The table below lists the maximum atomic spin moment and maximum gap near the Fermi level of 14 point defects in crystals that contain caesium, calculated with PBE in VASP 6.6.1.

\begin{tabular}{lrrrr}
\hline
crystal & crystal structure & defect & max. spin moment of an atom (μB) & max. gap near the Fermi level (eV) \\
\hline
Cs2NaYF6 & Fm-3m & 8.33\% S & 0.512 & 3.8 \\
CsRbZrCl6 & F-43m & Cs vacancy, cell of 35 atoms & 0.034 & 3.7 \\
CsK3Br4 & Im-3m & 6.25\% Se & 0.485 & 2.8 \\
CsSbS2 & P2\_1/c & 6.25\% Cl & 0.278 & 0.8 \\
CsH & CsCl type & H vacancy, cell of 31 atoms & 0.015 & 1.8 \\
CsSb2S4 & P-1 & Cs vacancy, cell of 27 atoms & 0.271 & 1.1 \\
Cs2Na2TeS & P4mm & Cs vacancy (14-fold site), cell of 23 atoms & 0.096 & 2.1 \\
Cs3SbAsI9 & P3m1 & Cs vacancy (site 2 of 3), cell of 27 atoms & 0.075 & 1.5 \\
Cs3Sb2Br9 & P-3m1 & H interstitial, cell of 29 atoms & 0.297 & 1.1 \\
CsAlO2 & Fd-3m & Sn-doped, cell of 32 atoms & 0.229 & 1.9 \\
Cs2SrV4O12 & P4/mmm & 8.33\% F & 0.378 & 2.1 \\
Cs2CrAgCl6 & P-3m1 & Cs interstitial, cell of 31 atoms & 3.597 & 0.6 \\
CsI & CsCl type & Cu interstitial, cell of 33 atoms & 0.229 & 2.2 \\
CsCu2I3 & Cmcm & Te-doped, cell of 24 atoms & 0.234 & 1.9 \\
\hline
\end{tabular}

In this set, knowing the maximum gap near the Fermi level of a crystal says little about its maximum atomic spin moment. Maximum gap near the Fermi level ranges from 0.6 eV for the Cs interstitial in Cs2CrAgCl6 up to 3.8 eV for Cs2NaYF6 with 8.33% S.